**Table of band gaps for crystals of three elements**

Here are calculated band gaps for 16 crystals of three elements. The calculations were done with HSEsol in the unnamed plane-wave code. Before these calculations, the structures had been relaxed with PBEsol. I took the mean atomic mass straight from the formula, not from the calculations.

\begin{tabular}{lrrr}
\hline
crystal & structure & band gap (eV) & mean atomic mass (u) \\
\hline
KLiO & I4/mmm & 2.806 & 21 \\
ScAl2N3 & P6\_3mc & 4.475 & 23 \\
Li3CrS4 & P-43m & 0.000 & 25 \\
Sc2AlN3 & P4/mmm & 1.011 & 26 \\
Ti4TeO7 & Pmm2 & 0.394 & 36 \\
KPdF3 & cubic perovskite & 0.000 & 41 \\
In2Ge2O7 & C2/m & 3.708 & 44 \\
TiWO5 & I4mm & 1.961 & 45 \\
YGaN2 & P4/mmm & 0.000 & 47 \\
LuAlO3 & R-3c & 6.835 & 50 \\
LaGaO3 & Imma & 5.155 & 51 \\
NbMo2N3 & I4/mmm & 0.000 & 54 \\
CdSnO3 & R32 & 2.002 & 56 \\
Zn2SeS & P2 & 2.194 & 60 \\
Hf3Ge3N8 & Imm2 & 1.910 & 62 \\
ZnCd2Te3 & Imm2 & 1.670 & 112 \\
\hline
\end{tabular}

In this set, mean atomic mass and band gap do not seem to be related in any clear way. Mean band gap: 4.107 eV for the 3 crystals that contain aluminium, 1.677 eV for all others.